Calculated density, mean nearest-neighbour distance, formation energy and density of states near the Fermi level are given here for 18 crystals that contain titanium. The method is r2SCAN, and the program is VASP 6.6.1.

```
crystal       structure  density (g/cm³)  mean nearest-neighbour distance (Å)  formation energy (eV/atom)  DOS within 0.2 eV of the Fermi level (states/eV per atom)
HfTiN2             Pmmn            9.941                                 2.16                      -1.975                                                       0.35
TiV2        cubic Laves            5.574                                 2.65                       0.108                                                       2.71
TiRuCN           P6_3mc            6.812                                 1.99                      -0.411                                                       0.42
TiMoN            I4_1md            7.275                                 2.07                      -0.930                                                       0.69
TiCu2Mo            P4mm            8.072                                 2.60                       0.113                                                       1.02
Ti4V2CN           P-3m1            5.084                                 2.27                      -0.663                                                       1.05
Hf2Ti3C2N3         Imm2            8.786                                 2.17                      -1.630                                                       0.33
TiTa7              P2/m           15.172                                 2.85                       0.025                                                       1.39
TiTa2C3            Immm           11.378                                 2.20                      -0.892                                                       0.29
KTiO3              P4mm            3.010                                 2.02                      -2.445                                                       0.50
Ti3NbMoN5          I4mm            6.736                                 2.12                      -1.460                                                       0.47
ZrTi3Si4             Pm            4.638                                 2.51                      -0.820                                                       0.28
HfTi3C2N2          Pmmm            7.431                                 2.15                      -1.537                                                       0.28
TiRu2Mo          P4/mmm            9.863                                 2.64                      -0.311                                                       0.70
TiSiN             I-4m2            4.407                                 1.91                      -0.608                                                       0.71
Ti2Ni            I4/mcm            5.810                                 2.53                      -0.265                                                       1.33
HfTiMo2Si4           Pm            7.397                                 2.51                      -0.477                                                       0.63
TiAlN             I-4m2            4.161                                 2.02                      -0.886                                                       0.60
```

The table shows a tendency. As the density of states near the Fermi level grows, the formation energy mostly grows as well. The tendency fails for KTiO3 and ZrTi3Si4. The density of states near the Fermi level is 0.50 states/eV per atom for KTiO3 and 0.28 states/eV per atom for ZrTi3Si4. The formation energy is -2.445 eV/atom for KTiO3 and -0.820 eV/atom for ZrTi3Si4, so that of KTiO3 is lower. TiMoN and TiRuCN form another exception. TiMoN has the higher density of states near the Fermi level of the two, at 0.69 states/eV per atom against 0.42 states/eV per atom. Its formation energy, however, is lower than that of TiRuCN, at -0.930 eV/atom against -0.411 eV/atom. The formation energy ranges from -2.445 eV/atom for KTiO3 to 0.113 eV/atom for TiCu2Mo. The mean formation energy is -1.405 eV/atom for crystals that contain hafnium. There are 4 of them. The remaining crystals average -0.675 eV/atom.